For 7 crystals that contain chlorine we calculated the densities of states near the Fermi level with LDA, using Quantum ESPRESSO 7.5. The results are collected in the table below. Before these calculations, all structures had been relaxed with r2SCAN. The mean atomic mass is listed for reference only. It is taken from the formula and was not calculated.

\begin{tabular}{lrr}
\hline
crystal & DOS within 0.2 eV of the Fermi level (states/eV per atom) & mean atomic mass (u) \\
\hline
CsHgCl3 (cubic perovskite) & 0.15 & 88.0 \\
Cs2ScTlCl6 (P4/mmm) & 0.16 & 72.8 \\
Rb2ScTlCl6 (P4/mmm) & 0.16 & 63.3 \\
Rb2WCl6 (Fm-3m) & 1.20 & 63.1 \\
NaSr2SiCl (P4mm) & 0.30 & 52.4 \\
Co4AsC2Cl (P-6m2) & 0.45 & 46.3 \\
K2PbClF6 (Fm-3m) & 0.83 & 43.5 \\
\hline
\end{tabular}

In most rows, a higher density of states near the Fermi level is paired with a lower mean atomic mass. Treat this as a tendency, not a rule. A counterexample: Rb2WCl6 (density of states near the Fermi level 1.20 states/eV per atom, mean atomic mass 63.1 u) and Co4AsC2Cl (density of states near the Fermi level 0.45 states/eV per atom, mean atomic mass 46.3 u). The density of states near the Fermi level of Rb2WCl6 is higher, yet its mean atomic mass is higher.